**Films with (010) faces: calculated mean nearest-neighbour distance and work function**

Using VASP 6.6.1 at the PBE level, we have calculated the mean nearest-neighbour distance and work function of 11 films with (010) faces. The results are collected in the table below.

```
crystal         crystal structure                    film  mean nearest-neighbour distance (Å)  work function (eV)
TiNbO4(010)                  Cmmm                   3.4 Å                                1.954                5.25
TiIrSi2(010)               Pmc2_1                   4.7 Å                                2.442                4.78
TaNb2Mo(010)                    –  9 Å, Ta at the surface                                2.779                4.67
VNi2(010)                    Immm                   7.1 Å                                2.480                4.49
AuPdSn2(010)                    –  8 Å, Au at the surface                                2.742                4.46
WMoSi4(010)                P2_1/m                   4.6 Å                                2.540                4.41
VW2Si4Ge2(010)               Fmmm                  12.0 Å                                2.574                4.34
CoNiSiGe(010)              Pmc2_1                  11.8 Å                                2.288                4.30
ZrTiC2(010)                  Pmmn                   6.8 Å                                2.199                4.05
Zr2AlSi(010)                    –  8 Å, Al at the surface                                2.623                3.97
Ti5C2N3(010)                 Immm                   8.5 Å                                2.062                3.33
```

Comparison of the work function with the mean nearest-neighbour distance reveals no consistent trend across these crystals. The mean nearest-neighbour distance is largest for TaNb2Mo(010), at 2.779 Å, and smallest for TiNbO4(010), at 1.954 Å.